We begin with a table of 9 films with (10-10) faces, giving the surface energy and density of states near the Fermi level of each as calculated with PBE in the unnamed program.

\begin{tabular}{lrrrr}
\hline
crystal & crystal structure & film & surface energy (J/m²) & DOS within 0.2 eV of the Fermi level (states/eV per atom) \\
\hline
Os(10-10) & hcp & 11.9 Å & 3.431 & 0.91 \\
TaW2(10-10) & CdI2 type & 7.9 Å & 3.376 & 0.99 \\
TaVC2(10-10) & R-3m & 5.3 Å & 3.214 & 0.49 \\
Ru(10-10) & hcp & 9.3 Å & 3.014 & 1.38 \\
HfNbAlC(10-10) & P-3m1 & 8.3 Å & 2.528 & 0.62 \\
Sc2VN3(10-10) & P-3m1 & 10.7 Å & 2.285 & 0.42 \\
MoP(10-10) & NiAs type & 14.0 Å & 1.394 & 0.53 \\
Li2Ga4PtRh(10-10) & R-3m & 5.0 Å & 0.922 & 0.43 \\
AuSn(10-10) & NiAs type & 15.3 Å & 0.510 & 0.44 \\
\hline
\end{tabular}

No crystal in the table exceeds the density of states near the Fermi level of Ru(10-10), which is 1.38 states/eV per atom, and none falls below that of Sc2VN3(10-10), which is 0.42 states/eV per atom. The density of states near the Fermi level and the surface energy broadly rise together: the crystals with a higher density of states near the Fermi level are, for the most part, those with a higher surface energy. Compare Ru(10-10) with Os(10-10). The density of states near the Fermi level of Ru(10-10) is higher (1.38 states/eV per atom against 0.91 states/eV per atom), while its surface energy is lower (3.014 J/m² against 3.431 J/m²).